A look at crystals that contain silicon through their densities of states at the Fermi level

For 14 crystals that contain silicon, we calculated the densities of states at the Fermi level with PBE, using FLEUR MaX-R8.1. The results are collected in the table that follows. Before these calculations, each structure was relaxed with another method, PBEsol. One column is different in kind: the mean atomic mass is simply worked out from the formula of each crystal. A calculation of this sort does not reveal whether all of these crystals can be synthesised. Several may exist only on paper.

| crystal | mean atomic mass (u) | DOS at the Fermi level (states/eV per atom) |
|---|---|---|
| Ti3NiSi4 (Pm) | 39.33 | 0.48 |
| CoSi (Pnma) | 43.51 | 0.62 |
| CoSi (rock salt) | 43.51 | 0.66 |
| CoSi (P6_3/mmc) | 43.51 | 0.85 |
| CoPdRuSi6 (I4mm) | 48.33 | 0.39 |
| CoPtRuSi6 (I4mm) | 58.18 | 0.38 |
| SrZrSi2 (Amm2) | 58.75 | 0.51 |
| PdSi (I4/mcm) | 67.25 | 0.24 |
| Nb3Co3SiGe2 (P-62m) | 69.87 | 0.67 |
| HfCoNiSi2 (I-4m2) | 70.46 | 0.63 |
| TaSi2 (Fddd) | 79.04 | 0.31 |
| Hf3Co3SiGe2 (P-62m) | 98.40 | 0.81 |
| HfSi (CsCl type) | 103.29 | 1.25 |
| HfTaSi2 (R-3m) | 103.90 | 0.59 |

The density of states at the Fermi level does not appear to follow the mean atomic mass in any clear way for this set of crystals. No crystal here exceeds HfSi in density of states at the Fermi level, which reaches 1.25 states/eV per atom, and none falls below PdSi, at 0.24 states/eV per atom.